Lattice parameter a, formation energy and net spin moment per atom outside the frozen 4f shells for a set of crystals of space group Fm-3m

The lattice parameter a, formation energy and net spin moment per atom outside the frozen 4f shells in the following table were computed in VASP with PBE, for 10 crystals of space group Fm-3m.

| crystal | a (Å) | formation energy (eV/atom) | net moment per atom, without frozen 4f (μB) |
|---|---|---|---|
| Tm9Mn6In14Co | 14.05 | −0.143 | 0.606 |
| Dy3Sc8Ni4 | 13.58 | −0.180 | 0.000 |
| Tb6Mg15Fe8Ge | 13.50 | 0.156 | 0.603 |
| Tm9Zn12In2Ni7 | 13.13 | −0.305 | 0.000 |
| Pr6Mn23Bi | 13.03 | 0.264 | 0.740 |
| Ho6Mn6Al16Co | 12.59 | −0.354 | 0.457 |
| Tm6Ga16Ni7 | 12.38 | −0.513 | 0.000 |
| PrSm2Ni20P6 | 11.38 | −0.528 | 0.000 |
| Er3Ni20C6 | 10.66 | −0.010 | 0.000 |
| Tb2Co21C6 | 10.55 | 0.073 | 0.657 |

For the 5 crystals that contain nickel, the average net spin moment per atom outside the frozen 4f shells is 0.000 μB. For all the others it is 0.613 μB. On the whole, the net spin moment per atom outside the frozen 4f shells tends to be larger where the formation energy is higher. Er3Ni20C6 and Ho6Mn6Al16Co go against this. The formation energy of Er3Ni20C6 is higher (−0.010 eV/atom against −0.354 eV/atom), but its net spin moment per atom outside the frozen 4f shells is smaller than that of Ho6Mn6Al16Co (0.000 μB against 0.457 μB).